Results for point defects in crystals that contain tungsten: defect formation energy, outward shift of the neighbours and maximum shift of a host atom

Using MACE 0.3.16 at the MACE-MPA-0+D3(BJ) level, we calculated the defect formation energy, outward shift of the neighbours and maximum shift of a host atom of 7 point defects in crystals that contain tungsten. The results are tabulated below.

| crystal | crystal structure | defect | defect formation energy (eV) | mean outward shift of neighbours (Å) | max. shift of a host atom (Å) |
|---|---|---|---|---|---|
| WMoS4 | P-6m2 | S vacancy (next to 3 W), +2.25% biaxial strain in the (0001) plane, cell of 23 atoms | 3.6 | 0.123 | 0.198 |
| W4Se5S3 | P3m1 | Se-on-W antisite (site 3 of 4), cell of 36 atoms | 4.2 | 0.118 | 0.199 |
| WMo3Se4S4 | P3m1 | S vacancy (site 2 of 4), cell of 35 atoms | 3.1 | 0.015 | 0.103 |
| WMo3S8 | Pmm2 | W-on-Mo antisite (site 3 of 3), cell of 24 atoms | 0.1 | 0.000 | 0.015 |
| W3MoSe4S4 | Cm | Se vacancy (site 4 of 4), cell of 23 atoms | 2.7 | −0.053 | 0.094 |
| WMoSe2S2 | Pm | S vacancy (site 2 of 4), cell of 23 atoms | 3.3 | −0.095 | 0.165 |
| W2Se3S | P3m1 | Se vacancy (site 1 of 3), cell of 23 atoms | 2.8 | −0.117 | 0.158 |

The Se-on-W antisite in W4Se5S3 tops the table for defect formation energy with 4.2 eV, while the W-on-Mo antisite in WMo3S8 comes last with 0.1 eV. On the whole, the defect formation energy tends to rise with the maximum shift of a host atom. For the Se vacancy in W2Se3S and the S vacancy in WMo3Se4S4 the pattern is reversed: the Se vacancy in W2Se3S has the larger maximum shift of a host atom (0.158 Å vs 0.103 Å) but the lower defect formation energy (2.8 eV vs 3.1 eV). The energies below are for neutral defects, taking the pure elements as the source and sink of the exchanged atoms.